### Maximum atomic spin moments of crystals that contain oxygen

Below, the table shows the maximum atomic spin moments of 14 crystals that contain oxygen, as we calculate them with PBE in CP2K 2026.2. The calculations use crystal structures that we relax beforehand with LDA. The mean atomic mass does not come from the calculations. It follows directly from the chemical formula.

| crystal | structure | mean atomic mass (u) | max. spin moment of an atom (μB) |
|---|---|---|---|
| VAlO3 | R3c | 25.2 | 2.11 |
| Ca2TiMnO6 | P4/mmm | 27.9 | 2.62 |
| Co2SiO4 | I-42m | 30.0 | 2.65 |
| Cr2CO | R-3m | 33.0 | 1.48 |
| TiV2WO8 | Cmmm | 38.5 | 1.60 |
| Sr3Fe2O6 | I4/mmm | 42.8 | 3.34 |
| V4CdHgO8 | F-43m | 46.1 | 2.05 |
| Hf2TiVO8 | Pmmm | 48.6 | 1.15 |
| HfVO4 | Pmc2_1 | 48.9 | 1.13 |
| SrFe2PbO6 | P4/mmm | 50.3 | 2.88 |
| BaMnSO2 | P4/mmm | 51.3 | 2.70 |
| Fe2SnPbO6 | P4/mmm | 53.4 | 2.83 |
| CdCuW2O8 | P2 | 56.0 | 0.77 |
| Ba3Fe2O6 | I4/mmm | 56.3 | 3.61 |

Ba3Fe2O6 has the largest maximum atomic spin moment in the table (3.61 μB), and CdCuW2O8 has the smallest maximum atomic spin moment (0.77 μB). In this table, the mean atomic mass and the maximum atomic spin moment show no clear relation.